Tblite calculations with GFN1-xTB gave the change in volume per atom and distance to the site's neighbours of the 13 point defects in crystals that contain phosphorus tabulated below.

| crystal | crystal structure | defect | change in volume (%) | mean distance to neighbours (Å) |
|---|---|---|---|---|
| Al6As5P | Pm | Zn-doped, cell of 24 atoms | 1.2 | 2.518 |
| AlInAsP | R3m | Zn-doped, −1.5% biaxial strain in the (0001) plane, cell of 28 atoms | 0.3 | 2.510 |
| Al3AsP2 | P3m1 | Sb-doped, cell of 48 atoms | 0.5 | 2.581 |
| Al3GaAs2P2 | Pm | Pb-doped, cell of 32 atoms | 2.6 | 2.744 |
| AlP | wurtzite | 25% Sn | 3.5 | 2.643 |
| B4AsPN2 | P1 | 25% C | 0.7 | 1.537 |
| GaAlP2 | P-4m2 | Zn-doped, cell of 32 atoms | 0.9 | 2.542 |
| Al2Ga3As2P3 | Cm | Sn-doped, cell of 30 atoms | 0.3 | 2.648 |
| Al2In5AsP6 | Imm2 | Zn-doped, cell of 28 atoms | 1.2 | 2.575 |
| In6AsP5 | C222 | Zn-doped, cell of 24 atoms | -0.6 | 2.520 |
| B3PN2 | Cm | S-doped, cell of 36 atoms | 4.0 | 1.919 |
| AlIn5P6 | P-4m2 | Te-doped, cell of 24 atoms | 3.1 | 2.847 |
| Al5As3P2 | R3m | Se-doped, cell of 30 atoms | 2.7 | 2.506 |

Knowing the distance to the site's neighbours says little here about the change in volume per atom. Mean distance to the site's neighbours: 2.611 Å for the 10 crystals that contain aluminium, 1.992 Å for the rest.